# Worked example: the longitudinal speed of sound, bulk modulus and birefringence of crystals that contain tin

For 13 crystals that contain tin, the longitudinal speed of sound, bulk modulus and birefringence were computed with PBEsol. The program used was VASP. The table summarises the results.

```
crystal,longitudinal speed of sound (km/s),bulk modulus (GPa),"birefringence, extraordinary less ordinary index"
ZrHfSn2O8 (P-4m2),6.055,174,0.0100
Sr2HfSnO6 (P4/m),6.407,161,0.0077
SnSiO4 (F-43m),7.323,109,0.0000
Cs2SnBr6 (Fm-3m),2.058,11,0.0000
ZrPdSn (half-Heusler),5.067,132,0.0000
CsRbSnCl6 (F-43m),2.467,12,0.0000
BaSrTiSnO6 (F-43m),6.957,167,0.0000
RbSnF3 (cubic perovskite),3.991,47,0.0000
CsKSnF6 (P3m1),2.940,25,-0.0161
Mg2HfSnO6 (R3),6.711,170,-0.0177
Ti2SnPbO6 (P4mm),4.348,72,-0.0679
ZnSnBi2O6 (R3),4.093,103,-0.0958
Ca2TiSnO6 (R3),6.966,139,-0.1876
```

There is a general tendency for the bulk modulus to be higher where the longitudinal speed of sound is higher. The tendency does not hold for every pair. Compare SnSiO4 and ZrHfSn2O8: SnSiO4 has the higher longitudinal speed of sound (7.323 km/s against 6.055 km/s), while its bulk modulus is lower (109 GPa against 174 GPa). If we separate the 3 crystals that contain caesium from the rest, we find an average longitudinal speed of sound of 2.488 km/s for this group and 5.792 km/s for the remaining crystals.